## Elastic constant C12 and transverse speed of sound of crystals of two elements

The table contains 8 crystals of two elements together with their elastic constant C12 and transverse speed of sound, which were calculated with RPBE in VASP 6.6.1.

```
crystal    structure  C12 (GPa)  transverse speed of sound (km/s)
PbTe       rock salt       6.18                             1.715
PbS        rock salt      16.83                             2.021
SnTe       rock salt       3.67                             2.071
GeTe       rock salt      -0.03                             2.539
RuGe       CsCl type     114.61                             2.576
InP      zinc blende      40.60                             2.624
TiRu       CsCl type     108.68                             3.537
SiC      zinc blende     120.89                             7.670
```

Crystals with a higher elastic constant C12 tended to have a higher transverse speed of sound as well. This did not hold for PbTe and GeTe. The elastic constant C12 of PbTe was higher, 6.18 GPa against -0.03 GPa, yet its transverse speed of sound was lower, 1.715 km/s against 2.539 km/s. For the 4 crystals that have the rock-salt structure, the mean transverse speed of sound came to 2.087 km/s, compared with 4.102 km/s for all the others. The transverse speed of sound decreased steadily along the series GeTe 2.539 km/s, SnTe 2.071 km/s, PbTe 1.715 km/s, in which one element moved down its group.